Computed surface energy, work function and mean nearest-neighbour distance for a set of films with (001) faces

For each of 12 films with (001) faces, the surface energy, work function and mean nearest-neighbour distance given in the table were obtained from PBE calculations carried out with GPAW 26.7.0.

| crystal | crystal structure | film | surface energy (J/m²) | work function (eV) | mean nearest-neighbour distance (Å) |
|---|---|---|---|---|---|
| Ni(001) | fcc | 7.0 Å | 2.3 | 4.9 | 2.44 |
| PdSe2(001) | Pa-3 | 9.4 Å | 0.2 | 4.9 | 2.47 |
| ReTeS(001) | F-43m | 5.1 Å | 0.5 | 4.8 | 2.47 |
| Co(001) | fcc | 7.0 Å | 2.5 | 4.6 | 2.45 |
| Ge(001) | Pm-3m | 8.1 Å | 0.4 | 4.4 | 2.65 |
| Al2Ga(001) | I4/mmm | 11.7 Å | 0.9 | 4.3 | 2.89 |
| TaAsP(001) | P2/m | 4.0 Å | 1.9 | 4.3 | 2.35 |
| GaAu(001) | Pnma | 9.7 Å | 0.8 | 4.2 | 2.66 |
| Au3Bi(001) | Pmmn | 12.3 Å | 0.3 | 4.1 | 2.90 |
| Sn(001) | I4/mmm | 10.5 Å | 0.4 | 4.0 | 3.25 |
| In(001) | I4/mmm | 11.6 Å | 0.4 | 4.0 | 3.39 |
| YAs(001) | rock salt | 8.7 Å | 0.7 | 3.7 | 2.86 |

In the majority of cases, the crystals of larger mean nearest-neighbour distance are those of smaller work function. One departure from the trend concerns PdSe2(001) and TaAsP(001). With 2.47 Å against 2.35 Å, PdSe2(001) has the larger mean nearest-neighbour distance, but its work function (4.9 eV) is larger than that of TaAsP(001) (4.3 eV).